Below are calculated values of density of states near the Fermi level and formation energy for 15 crystals that contain zirconium. All calculations used r2SCAN in the unnamed code.

| crystal | DOS within 0.2 eV of the Fermi level (states/eV per atom) | formation energy (eV/atom) |
|---|---|---|
| Zr2NbO6 (P-3m1) | 0.67 | -3.29 |
| ZrHfTi2N4 (C2/m) | 0.39 | -1.90 |
| Zr4CN3 (P4/mmm) | 0.31 | -1.75 |
| ZrTi2NbN4 (P4/mmm) | 0.39 | -1.70 |
| ZrHfNbN3 (P3m1) | 0.35 | -1.66 |
| ZrHf2VN4 (P3m1) | 0.48 | -1.59 |
| ZrHfSi2 (P2_1/m) | 0.22 | -0.92 |
| ZrTiW2N4 (I-4m2) | 0.52 | -0.87 |
| Li5ZrAs2N (P4/mmm) | 0.07 | -0.87 |
| ZrNbMo2N4 (P4/mmm) | 0.63 | -0.83 |
| Zr2V2SiGe (P4mm) | 0.43 | -0.79 |
| ZrTaSi (Fmmm) | 0.51 | -0.71 |
| ZrTi3Ge2 (I4mm) | 0.96 | -0.70 |
| ZrPb2 (Cmcm) | 0.36 | -0.16 |
| Zr2Si3Sn2C3 (R3m) | 0.44 | 0.47 |

The formation energy does not follow the density of states near the Fermi level in any clear way here. The formation energy is highest for Zr2Si3Sn2C3, at 0.47 eV/atom, and lowest for Zr2NbO6, at -3.29 eV/atom.